**Computed density of states near the Fermi level and formation energy of crystals that contain hafnium**

The table lists the density of states near the Fermi level and formation energy of 7 crystals that contain hafnium, calculated with PBE+D3(BJ) in the unnamed plane-wave code.

```
crystal     structure  DOS within 0.2 eV of the Fermi level (states/eV per atom)  formation energy (eV/atom)
HfTaSe4         P-6m2                                                      0.524                     -0.9679
HfVS4            C2/m                                                      0.473                     -1.2595
SrHfTe6          Amm2                                                      0.356                     -0.6505
HfPtTe2Se2         Pm                                                      0.163                     -0.6459
Hf2Te2SeS          Cm                                                      0.155                     -1.1459
Hf3TeSe4S        P3m1                                                      0.147                     -1.2977
HfPtSe3S         P3m1                                                      0.106                     -0.9278
```

The extremes of the formation energy were -0.6459 eV/atom for HfPtTe2Se2 and -1.2977 eV/atom for Hf3TeSe4S. We found no systematic connection between the density of states near the Fermi level and the formation energy here. The mean formation energy was -1.1577 eV/atom among the 4 crystals that contain sulfur and -0.7548 eV/atom among the others.